Listed below are the maximum gap near the Fermi level and distance to the site's neighbours of 10 point defects in crystals that contain carbon. None of the values is taken from experiment: each was calculated with PBEsol, with GPAW used for the runs.

```
crystal  crystal structure                                             defect  max. gap near the Fermi level (eV)  mean distance to neighbours (Å)
Na2PdC2              P-3m1  16.7% B, −1.2% biaxial strain in the (0001) plane                               0.538                            1.406
C                 I4_1/amd     6.25% B, −1% biaxial strain in the (001) plane                               3.403                            1.565
CsBC7                 Amm2                                            14.3% P                               0.307                            1.702
SiC                   P3m1                                               5% B                               1.038                            1.948
Si4PbC5                I-4                                               5% N                               1.879                            1.952
Si4SnC5               P3m1                         Ge-doped, cell of 40 atoms                               0.953                            1.991
Si5SnC6                 Cm                                            8.33% B                               1.564                            2.009
TiSiC2                P3m1                          P-doped, cell of 48 atoms                               0.513                            2.230
Al4C3                 R-3m                         Hg-doped, cell of 28 atoms                               0.526                            2.245
GeC            zinc blende                                            6.25% P                               0.944                            2.276
```

The distance to the site's neighbours ranges from 1.406 Å for Na2PdC2 with 16.7% B to 2.276 Å for GeC with 6.25% P. When the distance to the site's neighbours is compared with the maximum gap near the Fermi level, no consistent pattern is found for these crystals.